### Elastic constant C11, elastic constant C12 and transverse speed of sound in crystals that contain scandium, calculated values

Listed below are 12 crystals that contain scandium with their elastic constant C11, elastic constant C12 and transverse speed of sound, all calculated in LAMMPS 22 Jul 2025 with rigid-ion Morse.

| crystal | structure | C11 (GPa) | C12 (GPa) | transverse speed of sound (km/s) |
|---|---|---|---|---|
| Sc2Sn2O7 | Fd-3m | 342.9 | 64.5 | 4.2 |
| Sc2Ti2O7 | Fd-3m | 384.7 | 83.5 | 4.4 |
| SrSc2TiO6 | R3 | 270.2 | 121.2 | 4.1 |
| MgSc4ZnO8 | F-43m | 241.8 | 123.5 | 4.3 |
| Mg2Sc3AlO8 | R-3m | 272.8 | 124.8 | 4.5 |
| Sc2ZnO4 | spinel | 251.8 | 125.4 | 4.2 |
| Mg4ScAlO7 | P6_3/mmc | 220.9 | 131.8 | 3.9 |
| CaSc2ZrO6 | R3 | 295.8 | 141.0 | 4.4 |
| Mg2ScAl3O8 | R-3m | 307.3 | 141.5 | 4.7 |
| Sc2O3 | R-3c | 339.5 | 149.8 | 5.0 |
| ScAlO3 | R3c | 408.3 | 170.7 | 5.2 |
| ScAl3O6 | R3 | 441.9 | 183.0 | 5.3 |

The highest transverse speed of sound is found for ScAl3O6 and the lowest for Mg4ScAlO7, with 5.3 km/s and 3.9 km/s. A higher transverse speed of sound mostly goes with a higher elastic constant C11. Compared with Sc2Sn2O7, Mg2Sc3AlO8 has the higher transverse speed of sound (4.5 km/s against 4.2 km/s) and still the lower elastic constant C11 (272.8 GPa against 342.9 GPa). The tendency also fails for Mg2ScAl3O8 compared with Sc2Ti2O7. Although Mg2ScAl3O8 has a higher transverse speed of sound, 4.7 km/s against 4.4 km/s, its elastic constant C11 is lower: 307.3 GPa against 384.7 GPa.